What follows is a table of 13 crystals of three elements with their minimum direct gap and mean nearest-neighbour distance, each value calculated with r2SCAN in VASP.

\begin{tabular}{lrr}
\hline
crystal & minimum direct gap (eV) & mean nearest-neighbour distance (Å) \\
\hline
LiAsF6 (R-3) & 6.7 & 1.78 \\
ZnI2O6 (P2\_1) & 3.7 & 1.85 \\
Hf2N2O (P2\_1/m) & 2.3 & 2.06 \\
Bi2TeO6 (Cmce) & 2.0 & 2.06 \\
Rb2TiF6 (P-3m1) & 5.5 & 2.11 \\
SrSnO3 (Imma) & 2.5 & 2.15 \\
NiSi3P4 (I-42m) & 0.6 & 2.19 \\
YInN2 (P2\_1/m) & 1.2 & 2.34 \\
TiZnBr6 (R-3) & 1.6 & 2.53 \\
K2Sb4S7 (C2/c) & 2.0 & 2.56 \\
MgCdSe2 (P-6m2) & 1.1 & 2.63 \\
Ga2CdTe4 (I-4) & 1.6 & 2.67 \\
Ag2SeBr6 (Fm-3m) & 1.5 & 2.77 \\
\hline
\end{tabular}

LiAsF6 comes out with the largest minimum direct gap in the table (6.7 eV), and NiSi3P4 with the smallest minimum direct gap (0.6 eV). The minimum direct gap tends to move opposite to the mean nearest-neighbour distance, in the sense that crystals whose mean nearest-neighbour distance is larger mostly have a smaller minimum direct gap. Ga2CdTe4 and NiSi3P4 go against the trend. With a mean nearest-neighbour distance of 2.67 Å, Ga2CdTe4 lies above NiSi3P4 at 2.19 Å, while its minimum direct gap is larger, at 1.6 eV against 0.6 eV.